Table of lattice parameter a and bulk modulus for crystals of space group Pmmm that contain platinum

The lattice parameter a and bulk modulus of 11 crystals of space group Pmmm that contain platinum are given below. These values come from calculations with EAM in LAMMPS.

```
crystal	a (Å)	bulk modulus (GPa)
Ti4Al7Pt	3.999	71
Fe3Ni7PdPt	3.677	162
Fe2Co2Ni2PdPt	3.629	167
CoCu2Pt	2.553	171
Fe3Co3Pt2	3.661	177
CoCuPdPt	3.606	199
CoNi4PdPt2	3.592	201
FeCoNi2Pd2Pt2	3.582	202
Fe6Co5Pt	2.842	204
CoNiPt2	2.664	224
FePd2Pt	2.683	227
```

Of all the crystals, FePd2Pt has the highest bulk modulus, with 227 GPa. At the other end stands Ti4Al7Pt, with 71 GPa. Compare any two crystals in the table. In most cases, the one with the larger lattice parameter a has the lower bulk modulus.

An exception to the trend: FeCoNi2Pd2Pt2 has a larger lattice parameter a than CoCu2Pt (3.582 Å against 2.553 Å), but a higher bulk modulus (202 GPa against 171 GPa). Split the table into two groups. The 8 crystals that contain cobalt have a mean bulk modulus of 193 GPa. The others have a mean of 153 GPa.